# Crystals that contain oxygen compared by mean nearest-neighbour distance, minimum direct gap and density

Calculations with PBEsol+D3 in GPAW supplied the mean nearest-neighbour distance, minimum direct gap and density shown for the 10 crystals that contain oxygen in this table. No calculation lies behind the mean atomic mass, which is determined by the composition given in the formula.

| crystal | mean nearest-neighbour distance (Å) | mean atomic mass (u) | minimum direct gap (eV) | density (g/cm³) |
|---|---|---|---|---|
| CdSnO2 (P4mm) | 2.18 | 66 | 0.9 | 6.77 |
| InO (I4/mmm) | 2.18 | 65 | 0.7 | 6.09 |
| LaInO3 (cubic perovskite) | 2.22 | 60 | 2.2 | 7.25 |
| InCuO2 (P6_3/mmc) | 1.92 | 53 | 0.8 | 6.48 |
| BaCaSn2O6 (P4/mmm) | 2.19 | 51 | 1.5 | 6.36 |
| GaO (I4/mmm) | 2.02 | 43 | 1.5 | 5.14 |
| ZnO (zinc blende) | 1.96 | 41 | 0.6 | 5.80 |
| CaLi2GeO4 (I-42m) | 1.90 | 24 | 4.3 | 3.69 |
| AlO (I4/mmm) | 1.93 | 21 | 3.2 | 2.78 |
| Na2SiO3 (Cmc2_1) | 1.85 | 20 | 4.3 | 2.65 |

Of the crystals in the table, LaInO3 has the largest mean nearest-neighbour distance, at 2.22 Å, and Na2SiO3 has the smallest, at 1.85 Å. On the whole, the mean nearest-neighbour distance follows the density. Where the density is higher, the mean nearest-neighbour distance is usually larger too.

Among the crystals that break the pattern are InCuO2 and GaO, where a higher density for InCuO2 (6.48 g/cm³ against 5.14 g/cm³) goes with a smaller mean nearest-neighbour distance (1.92 Å against 2.02 Å). Replacing one element by the next one down its group raises the mean nearest-neighbour distance at every step: AlO 1.93 Å, GaO 2.02 Å, InO 2.18 Å.